### Table: maximum zone-centre phonon frequency without LO shift and density of crystals of space group R3m

For 16 crystals of space group R3m, the table lists maximum zone-centre phonon frequency without LO shift and density. These are calculated values, obtained with MACE-MPA-0+D3(BJ) in MACE. It is worth keeping in mind that some of these crystals exist only on paper, and calculations of this sort don't reveal which can be made.

```
crystal       max. phonon at Γ, no LO shift (cm⁻¹)  density (g/cm³)
Y2Al2InN5                                    645.8            5.957
Zn2Be3Cd2Te7                                 492.4            5.550
In5As3P2                                     328.3            5.186
B2SbP                                        569.8            4.920
As2Te2S                                      238.8            5.960
Zn4Se3S                                      316.9            5.011
AlGaIn3N5                                    761.0            6.201
MoS2                                         488.3            5.060
Al5Sb2As3                                    361.5            4.027
MnCdSe2                                      203.1            5.014
ScBiTe2S                                     227.3            6.513
HgPbTeSe                                     140.3            7.313
MgZn4Te5                                     272.9            5.195
Zn2Be3Cd2Se7                                 548.5            5.118
Li3NbTe3Se                                   416.8            3.775
Sc2Al2InN5                                   683.2            5.275
```

As far as this table goes, knowing the maximum zone-centre phonon frequency without LO shift of a crystal tells you little about its density. Of all the crystals here, HgPbTeSe has the highest density (7.313 g/cm³) and Li3NbTe3Se the lowest (3.775 g/cm³).